The formation energy and mean nearest-neighbour distance shown here for 16 crystals that contain aluminium were obtained by calculation, with SevenNet-l3i5 as the method and SevenNet as the program. The column for mean atomic mass is determined by the formula alone, not by the calculations.

| crystal | mean atomic mass (u) | formation energy (eV/atom) | mean nearest-neighbour distance (Å) |
|---|---|---|---|
| BaAl2In2 (Imm2) | 84.2 | −0.306 | 2.9575 |
| Al3Ga2Sb5 (C2) | 82.9 | −0.158 | 2.6823 |
| Al2Cd4CuIr (R3m) | 94.9 | −0.039 | 2.6648 |
| CrAl5CuW (P4/mmm) | 54.3 | −0.175 | 2.6459 |
| Al5InSb2As4 (Pmm2) | 66.1 | −0.334 | 2.5562 |
| Al3In2As5 (I-4m2) | 68.5 | −0.382 | 2.5366 |
| Al3Cu2Rh (Fmm2) | 51.8 | −0.369 | 2.4760 |
| AlGaAg2Se4 (Ama2) | 78.5 | −0.470 | 2.4548 |
| Al3NiCu (P3m1) | 40.6 | −0.433 | 2.4417 |
| Al7Co4Pt (Pmmm) | 51.6 | −0.489 | 2.4220 |
| Ti2AlN (R3m) | 34.2 | −1.194 | 2.2698 |
| La2YAlO6 (P3m1) | 49.0 | −3.035 | 2.2323 |
| Al4As3N (Amm2) | 43.3 | −0.479 | 2.1873 |
| SrNbAl2O6 (I-42m) | 33.0 | −2.645 | 1.9935 |
| AlInO3 (Imma) | 38.0 | −2.197 | 1.9590 |
| NbAlO4 (P2_1) | 30.6 | −2.623 | 1.9246 |

The formation energy spans from −3.035 eV/atom for La2YAlO6 up to −0.039 eV/atom for Al2Cd4CuIr. As a rule, though not a strict one, the crystals with a higher formation energy are also those with a larger mean nearest-neighbour distance. One exception is AlInO3 compared with La2YAlO6. Although the formation energy of AlInO3 is higher, at −2.197 eV/atom against −3.035 eV/atom, its mean nearest-neighbour distance of 1.9590 Å is smaller than the 2.2323 Å of La2YAlO6. The 4 crystals that contain oxygen have a mean formation energy of −2.625 eV/atom, the others one of −0.402 eV/atom.